## Calculated band gaps for crystals that contain titanium

This table holds calculated band gaps for 17 crystals that contain titanium. The method was G0W0@PBE, and the program was VASP. The crystal structures were relaxed beforehand with PBEsol. Mean atomic mass needs no calculation and is derived from the formula.

| crystal | structure | mean atomic mass (u) | band gap (eV) |
|---|---|---|---|
| Ti2Ni2SiGe | R3m | 52.3 | 1.049 |
| Ti4Ni4Si3Ge | P-43m | 48.6 | 1.061 |
| TiRuTe | half-Heusler | 92.2 | 1.151 |
| Ti3GeO8 | P2/m | 28.7 | 3.102 |
| Ti2GeSnO8 | P-1 | 34.6 | 3.142 |
| ZrHfTiGeO8 | Pm | 43.2 | 3.558 |
| BaSrTi2O6 | Pm | 41.7 | 3.566 |
| ZrTiO4 | Pmma | 33.8 | 3.628 |
| TiO2 | P4_2/nmc | 26.6 | 3.793 |
| TiSnPb2O6 | Fm-3m | 67.7 | 3.906 |
| TiSiSn2O8 | I-4m2 | 36.8 | 3.932 |
| Ca2ZrTiO6 | P4/mmm | 31.5 | 4.092 |
| ZrHfTi2O8 | P2 | 41.1 | 4.460 |
| ZrHfTi2O8 | P1 | 41.1 | 4.652 |
| HfTiO4 | P4/nbm | 48.4 | 4.814 |
| TiO2 | P3_221 | 26.6 | 5.640 |
| TiTl2F6 | P-3m1 | 63.4 | 6.973 |

At the ends of the band gap range stand Ti2Ni2SiGe, with 1.049 eV, and TiTl2F6, with 6.973 eV. Across these crystals, band gap and mean atomic mass appear unrelated. For TiSnPb2O6 and TiSiSn2O8 the band gaps are nearly equal, 3.906 eV and 3.932 eV, while the mean atomic masses differ clearly, 67.7 u and 36.8 u. For the 3 crystals that contain silicon, the band gap averages 2.014 eV. The remaining crystals average 4.034 eV.